## Results for selenium vacancies in crystals that contain selenium: outward shift of the neighbours and maximum shift of a host atom

Below are outward shift of the neighbours and maximum shift of a host atom for 12 selenium vacancies in crystals that contain selenium. These are calculated values, obtained with Stillinger-Weber in LAMMPS.

```json
[
  {"crystal": "Cd6TeSe2S3", "crystal structure": "Cm", "defect": "Se vacancy (site 1 of 2), cell of 35 atoms", "mean outward shift of neighbours (Å)": -0.03, "max. shift of a host atom (Å)": 0.09},
  {"crystal": "Zn3Hg2Se5", "crystal structure": "R3m", "defect": "Se vacancy (site 2 of 5), cell of 29 atoms", "mean outward shift of neighbours (Å)": -0.11, "max. shift of a host atom (Å)": 0.14},
  {"crystal": "Zn5Se4S", "crystal structure": "R3m", "defect": "Se vacancy (site 1 of 4), cell of 29 atoms", "mean outward shift of neighbours (Å)": -0.03, "max. shift of a host atom (Å)": 0.05},
  {"crystal": "CdHgSeS", "crystal structure": "R3m", "defect": "Se vacancy, cell of 27 atoms", "mean outward shift of neighbours (Å)": -0.06, "max. shift of a host atom (Å)": 0.09},
  {"crystal": "Zn2Cd3Se2S3", "crystal structure": "R3m", "defect": "Se vacancy (next to 3 Cd and 1 Zn), cell of 29 atoms", "mean outward shift of neighbours (Å)": -0.09, "max. shift of a host atom (Å)": 0.15},
  {"crystal": "ZnCdSe2", "crystal structure": "Pmc2_1", "defect": "Se vacancy (site 2 of 2), cell of 31 atoms", "mean outward shift of neighbours (Å)": -0.02, "max. shift of a host atom (Å)": 0.07},
  {"crystal": "Cd4SeS3", "crystal structure": "Pmm2", "defect": "Se vacancy, cell of 31 atoms", "mean outward shift of neighbours (Å)": -0.04, "max. shift of a host atom (Å)": 0.06},
  {"crystal": "Hg2SeS", "crystal structure": "P3m1", "defect": "Se vacancy, −0.75% biaxial strain in the (0001) plane, cell of 35 atoms", "mean outward shift of neighbours (Å)": 0.01, "max. shift of a host atom (Å)": 0.04},
  {"crystal": "ZnCd6Se3S4", "crystal structure": "R3m", "defect": "Se vacancy (site 3 of 3), cell of 41 atoms", "mean outward shift of neighbours (Å)": -0.07, "max. shift of a host atom (Å)": 0.09},
  {"crystal": "ZnSe", "crystal structure": "zinc blende", "defect": "Se vacancy, cell of 31 atoms", "mean outward shift of neighbours (Å)": -0.02, "max. shift of a host atom (Å)": 0.02},
  {"crystal": "Zn6Se5S", "crystal structure": "P3m1", "defect": "Se vacancy (site 2 of 5), cell of 35 atoms", "mean outward shift of neighbours (Å)": -0.04, "max. shift of a host atom (Å)": 0.05},
  {"crystal": "ZnCd2Se2S", "crystal structure": "I-4m2", "defect": "Se vacancy, cell of 29 atoms", "mean outward shift of neighbours (Å)": 0.00, "max. shift of a host atom (Å)": 0.06}
]
```

In most cases, the crystal with the larger maximum shift of a host atom has the smaller outward shift of the neighbours. The tendency does not hold for the Se vacancy in ZnCdSe2 and the Se vacancy in Zn6Se5S. Here the Se vacancy in ZnCdSe2 has the larger maximum shift of a host atom, 0.07 Å against 0.05 Å, but a larger outward shift of the neighbours, -0.02 Å against -0.04 Å. The outward shift of the neighbours ranges from -0.11 Å for the Se vacancy in Zn3Hg2Se5 to 0.01 Å for the Se vacancy in Hg2SeS.